**Effective hole mass and mean nearest-neighbour distance for a set of crystals of three elements: calculated values**

The table below lists the effective hole mass and mean nearest-neighbour distance of 18 crystals of three elements, calculated with PBE+D3(BJ) in SIESTA 5.4.2. The mean atomic mass requires no calculation of the crystal, as it is fixed by the chemical formula.

\begin{tabular}{lrrrr}
\hline
crystal & structure & hole mass (mₑ) & mean atomic mass (u) & mean nearest-neighbour distance (Å) \\
\hline
CaMg2Bi2 & P-3m1 & 0.11 & 101 & 2.99 \\
Na2CuBr3 & P-3m1 & 2.24 & 58 & 2.82 \\
CsSb2Se4 & P-1 & 0.61 & 99 & 2.76 \\
ZnIn2Te4 & I-42m & 0.16 & 115 & 2.75 \\
In2HgS4 & spinel & 0.81 & 80 & 2.58 \\
ZnIn2Se4 & Ama2 & 0.26 & 87 & 2.55 \\
ZnIn2Se4 & I-42m & 0.22 & 87 & 2.54 \\
Ga2TeSe & P-3m1 & 0.12 & 87 & 2.53 \\
Li5BrCl4 & I4/mmm & 0.98 & 26 & 2.50 \\
ZnIn2S4 & spinel & 0.92 & 60 & 2.45 \\
Zn7Se6S & Imm2 & 0.27 & 69 & 2.43 \\
Zn5Cd3S8 & Pm & 0.46 & 58 & 2.36 \\
Mg3Zn2O5 & Immm & 1.55 & 28 & 2.11 \\
BaLi4N2 & I4\_1/amd & 1.99 & 28 & 2.09 \\
GaInN2 & Cm & 0.16 & 53 & 2.02 \\
MgZn3O4 & P-43m & 0.63 & 36 & 1.98 \\
Li2CuF4 & P2\_1/c & 5.49 & 22 & 1.94 \\
CaAlF5 & C2/c & 5.05 & 23 & 1.88 \\
\hline
\end{tabular}

At the two ends of the range in effective hole mass are CaMg2Bi2, with 0.11 mₑ, and Li2CuF4, with 5.49 mₑ. In general, the mean atomic mass is lower where the effective hole mass is larger, with some exceptions.

One departure from the trend concerns CsSb2Se4 and GaInN2. With an effective hole mass of 0.61 mₑ, CsSb2Se4 lies above GaInN2 at 0.16 mₑ, but its mean atomic mass, 99 u, is higher than that of GaInN2, 53 u. The comparison of Na2CuBr3 with Li5BrCl4 gives a further counterexample. Here Na2CuBr3 has the larger effective hole mass (2.24 mₑ versus 0.98 mₑ), and its mean atomic mass, at 58 u, is nevertheless higher than the value of 26 u for Li5BrCl4. Dividing the table into the 3 crystals that contain lithium and the remainder gives mean effective hole masses of 2.82 mₑ and 0.90 mₑ, respectively.